Calculated values of elastic constant C12 and product of resistivity and mean free path across crystals that contain carbon

For 11 crystals that contain carbon, we calculated the elastic constant C12 and product of resistivity and mean free path with PBEsol, using VASP, and the results are collected in the table below.

```
crystal	C12 (GPa)	resistivity × mean free path (×10⁻¹⁶ Ω m²)
Ti3AlC (Pm-3m)	71	15.913
Ti2GaC (R-3m)	72	15.803
NbAlC2 (R-3m)	132	15.667
TiNbC (R3m)	135	9.977
ScC2 (P6/mmm)	137	7.005
HfNb2C3 (P-3m1)	140	11.747
HfNb2CN2 (P-3m1)	154	7.563
Ta2VWC2 (P3m1)	169	12.953
TaC (WC type)	184	6.812
TaNbCN (P3m1)	208	11.043
Nb3CN2 (I4/mmm)	298	5.538
```

The largest product of resistivity and mean free path in the table belongs to Ti3AlC (15.913 ×10⁻¹⁶ Ω m²), and the smallest belongs to Nb3CN2 (5.538 ×10⁻¹⁶ Ω m²). The product of resistivity and mean free path and the elastic constant C12 largely run against each other, so a larger product of resistivity and mean free path mostly comes with a lower elastic constant C12. The trend does not hold for Ta2VWC2 and TiNbC. Although the product of resistivity and mean free path of Ta2VWC2, 12.953 ×10⁻¹⁶ Ω m², is larger than that of TiNbC, 9.977 ×10⁻¹⁶ Ω m², its elastic constant C12 is higher, at 169 GPa against 135 GPa. The mean product of resistivity and mean free path is 13.898 ×10⁻¹⁶ Ω m² among the 3 crystals that contain titanium and 9.791 ×10⁻¹⁶ Ω m² among the rest.

It should be kept in mind that the calculations say nothing about whether each of these crystals can actually be made, and some are known only on paper.